For 16 crystals that contain sulfur, the following table gives the effective electron mass and Poisson's ratio. All values were calculated with PBEsol, using the unnamed code.

```
crystal               electron mass (mₑ)  Poisson's ratio
In2TeS4 (I4/m)                     0.280           0.2101
Zn3TeSeS (Imm2)                    0.106           0.3053
InBiS3 (R3c)                       1.834           0.3790
Li2ZnSiS4 (Pmn2_1)                 0.295           0.3198
HfSiS4 (I4_1/amd)                  0.332           0.2913
La2TaNbS8 (C2)                     0.426           0.3292
CdAg2SiS4 (I-42m)                  0.172           0.3780
MgZn5S6 (Pmm2)                     0.182           0.3198
Li2InBS4 (I-4)                     0.410           0.3031
AlAuS2 (P6_3/mmc)                  0.294           0.3376
MgIn4HgS8 (F-43m)                  0.095           0.3533
AlPSe2S2 (C2)                      0.607           0.2333
LaSc2S4Cl (P4/mmm)                 0.696           0.3760
MgZnCd2S4 (P3m1)                   0.161           0.3583
Al3GaTe2S4 (Cm)                    0.345           0.2101
LiInSeS (I2_12_12_1)               0.239           0.3192
```

In this table, Poisson's ratio and effective electron mass show no clear relation to each other.